# Calculated density, mean nearest-neighbour distance and minimum direct gap for a set of crystals of space group C2/m

Here we give the density, mean nearest-neighbour distance and minimum direct gap for 8 crystals of space group C2/m. These are calculated values, obtained with PBE+D3(BJ) in VASP. Keep in mind that the mean atomic mass is taken from the formula and is not an output of the calculations.

```
crystal,density (g/cm³),mean nearest-neighbour distance (Å),mean atomic mass (u),minimum direct gap (eV)
ZrHfSi2O8,5.0,1.787,38,2.74
In2Ge2O7,5.5,1.849,44,1.80
AlCl3,2.5,2.329,33,5.23
LiGaCl4,2.9,2.382,36,3.21
CdPTe3,5.8,2.529,105,0.54
LuAuCl4,5.2,2.612,86,1.82
WMoTe4,9.0,2.718,132,0.91
SbBr3,4.4,2.824,90,2.18
```

In this set, a larger mean nearest-neighbour distance generally comes with a higher mean atomic mass, although the relation is not strict. AlCl3 goes against the trend when set beside ZrHfSi2O8. Its mean nearest-neighbour distance is larger, 2.329 Å against 1.787 Å, while its mean atomic mass is lower, 33 u against 38 u. At the two ends of the mean nearest-neighbour distance range stand SbBr3, at the top with 2.824 Å, and ZrHfSi2O8, at the bottom with 1.787 Å.